Density of states near the Fermi level and work function of films that contain platinum

For 6 films that contain platinum, density of states near the Fermi level and work function were computed. The method was PBEsol, and the program was SIESTA 5.4.2. The table shows the results. These calculations start from structures relaxed with another method, LDA.

| crystal | crystal structure | film | DOS within 0.2 eV of the Fermi level (states/eV per atom) | work function (eV) |
|---|---|---|---|---|
| CaHfPt2(010) | Amm2 | 6.8 Å | 0.70 | 2.910 |
| Cu3Pt(100) | P2/m | 8.4 Å | 0.47 | 4.785 |
| CoPt(11-20) | R-3m | 5.3 Å | 1.25 | 4.824 |
| Ni2PdPtSi2(11-20) | P3m1 | 5.8 Å | 0.53 | 4.902 |
| NiPt(10-10) | R-3m | 5.4 Å | 1.62 | 5.151 |
| Ni3CuPt2(001) | P2/m | 18.7 Å | 1.77 | 5.335 |

Ni3CuPt2(001) has the largest work function in the table, 5.335 eV. The smallest work function belongs to CaHfPt2(010), with 2.910 eV. Sorted by work function, the crystals show a mostly rising density of states near the Fermi level. A crystal with a larger work function usually has a higher density of states near the Fermi level. Cu3Pt(100) and CaHfPt2(010) break the trend. The work function is larger for Cu3Pt(100) (4.785 eV) than for CaHfPt2(010) (2.910 eV). The density of states near the Fermi level is lower for Cu3Pt(100) (0.47 states/eV per atom) than for CaHfPt2(010) (0.70 states/eV per atom).